**Table of crystals of space group P3m1 with density and mean nearest-neighbour distance**

Below are density and mean nearest-neighbour distance for 8 crystals of space group P3m1. All numbers come from our own rigid-ion Morse calculations in LAMMPS.

```
crystal        density (g/cm³)  mean nearest-neighbour distance (Å)
BaSrCaMgSi2O8              4.3                               1.8245
CaZn5O6                    5.1                               1.9698
BaSrCaMgSn2O8              5.0                               2.0404
Ge3SnO8                    2.8                               1.7323
MgZn7O8                    5.4                               1.9643
TiGe3O8                    2.5                               1.7221
CaZn3O4                    4.7                               1.9800
BaSrCaMgGe2O8              4.8                               1.9022
```

Among these crystals, BaSrCaMgSn2O8 shows the largest mean nearest-neighbour distance (2.0404 Å), while TiGe3O8 shows the smallest (1.7221 Å). We see a general tendency for a higher density to go with a larger mean nearest-neighbour distance.

MgZn7O8 and BaSrCaMgSn2O8 do not fit the tendency. With the higher density (5.4 g/cm³ against 5.0 g/cm³), MgZn7O8 still has the smaller mean nearest-neighbour distance (1.9643 Å against 2.0404 Å). Replacing one element by the next heavier member of its group raises the mean nearest-neighbour distance each time: BaSrCaMgSi2O8 1.8245 Å, BaSrCaMgGe2O8 1.9022 Å, BaSrCaMgSn2O8 2.0404 Å.